Computed lattice parameter a, density and minimum direct gap for crystals with the zinc-blende structure

Calculations with SCAN, run in VASP 6.6.1, supply the lattice parameter a, density and minimum direct gap of the 10 crystals with the zinc-blende structure in the table.

| crystal | a (Å) | density (g/cm³) | minimum direct gap (eV) |
|---|---|---|---|
| InI | 7.843 | 3.328 | 2.49 |
| LiI | 6.392 | 3.404 | 5.02 |
| TiGe | 5.813 | 4.074 | 0.41 |
| MgS | 5.642 | 2.085 | 4.17 |
| SiGe | 5.547 | 3.920 | 2.09 |
| ZrC | 5.083 | 5.221 | 0.78 |
| HfC | 4.994 | 10.158 | 0.56 |
| TiC | 4.720 | 3.782 | 0.67 |
| AlN | 4.364 | 3.276 | 4.91 |
| BN | 3.607 | 3.511 | 9.51 |

The lattice parameter a varies from crystal to crystal without any evident link to the minimum direct gap. BN has the smallest lattice parameter a of the set and InI the largest, with 3.607 Å and 7.843 Å.